# The energy of the first bright exciton and refractive index at 589 nm with excitons of crystals that contain lithium

For 14 crystals that contain lithium, the energy of the first bright exciton and refractive index at 589 nm with excitons were calculated with HSE06+BSE, using VASP 6.6.1. The results are collected in the table that follows. Relaxation of the crystal structures preceded these calculations and was carried out with HSE06. The mean atomic mass in the table is not a result of the calculations. It follows directly from the chemical formula.

| crystal | mean atomic mass (u) | first bright exciton (eV) | refractive index at 589 nm, with excitons |
|---|---|---|---|
| KLi7O4 (P-43m) | 12.64 | 4.7 | 1.8 |
| Li6PClO5 (F-43m) | 14.47 | 6.3 | 1.7 |
| LiBF4 (Cmcm) | 15.62 | 8.8 | 1.4 |
| Li6NCl3 (P-3m1) | 16.20 | 2.9 | 2.0 |
| Li6PBrO5 (F-43m) | 17.89 | 6.2 | 1.8 |
| Li6PIO5 (F-43m) | 21.50 | 6.2 | 1.9 |
| Li2MoO4 (spinel) | 24.83 | 3.5 | 1.9 |
| LiAgB2O4 (I-4) | 25.05 | 4.2 | 1.8 |
| Li6Br3N (P-3m1) | 29.54 | 2.7 | 2.2 |
| LiNbO3 (R3c) | 29.57 | 4.6 | 2.4 |
| LiNb2AgO6 (R3) | 39.66 | 3.4 | 2.4 |
| Li6I3N (P-3m1) | 43.63 | 2.8 | 2.4 |
| LiTaNbAgO6 (R3) | 48.47 | 3.4 | 2.4 |
| LiTa2AgO6 (R3) | 57.27 | 3.6 | 2.3 |

The table points to an inverse tendency: the energy of the first bright exciton mostly declines as the refractive index at 589 nm with excitons grows. One departure from the rule concerns LiNbO3 and Li6NCl3. Although LiNbO3 has the higher refractive index at 589 nm with excitons (2.4, compared with 2.0), its energy of the first bright exciton of 4.6 eV is higher than the 2.9 eV of Li6NCl3.